## Crystals of space group I4/mmm that contain oxygen compared by band gaps

The table below lists the band gaps of 6 crystals of space group I4/mmm that contain oxygen, calculated with LDA in GPAW. The crystal structures used here had been relaxed beforehand with PBE. The mean atomic mass in the table is not a result of the calculations but follows directly from the formula.

| crystal | mean atomic mass (u) | band gap (eV) |
|---|---|---|
| Ba2PbO4 | 78 | 1.173 |
| Bi2SeO2 | 106 | 0.275 |
| Sr2IrO4 | 62 | 0.000 |
| Sr2HfO4 | 60 | 3.530 |
| Ta2O5 | 63 | 1.506 |
| Sr2RhO4 | 49 | 0.000 |

Within this set of crystals, the band gap and the mean atomic mass vary without any clear connection between them.

We should keep in mind that LDA tends to give band gaps smaller than those found by measurement.